This table lists the elastic constant C12, Debye temperature and density of 9 crystals that contain sulfur, which I calculated with PET-OMat-S in UPET 0.3.1.

| crystal | C12 (GPa) | elastic Debye temperature (K) | density (g/cm³) |
|---|---|---|---|
| LaHS (P4/nmm) | 56.33 | 360.6 | 5.29 |
| NaSmS2 (P4/mmm) | 44.53 | 325.8 | 4.27 |
| MgHgS2 (P4/mmm) | 42.72 | 281.6 | 6.00 |
| Zn6Se5S (P3m1) | 41.36 | 275.8 | 4.92 |
| NaGaS2 (I-42d) | 26.48 | 259.0 | 2.75 |
| LiIn2AgS4 (I-4) | 35.29 | 235.5 | 4.04 |
| Zn3Cd3TeS5 (P3m1) | 40.95 | 230.1 | 4.64 |
| Rb4MoS4 (P-43m) | 7.26 | 157.3 | 3.03 |
| Hg4TeSeS2 (P3m1) | 33.17 | 145.9 | 7.34 |

Most crystals with a higher elastic constant C12 also come out with a higher Debye temperature. Against this tendency, the Debye temperature of Zn3Cd3TeS5 (230.1 K) is lower than that of NaGaS2 (259.0 K), although Zn3Cd3TeS5 has a higher elastic constant C12 (40.95 GPa against 26.48 GPa). The Debye temperature is highest for LaHS, at 360.6 K, and lowest for Hg4TeSeS2, at 145.9 K.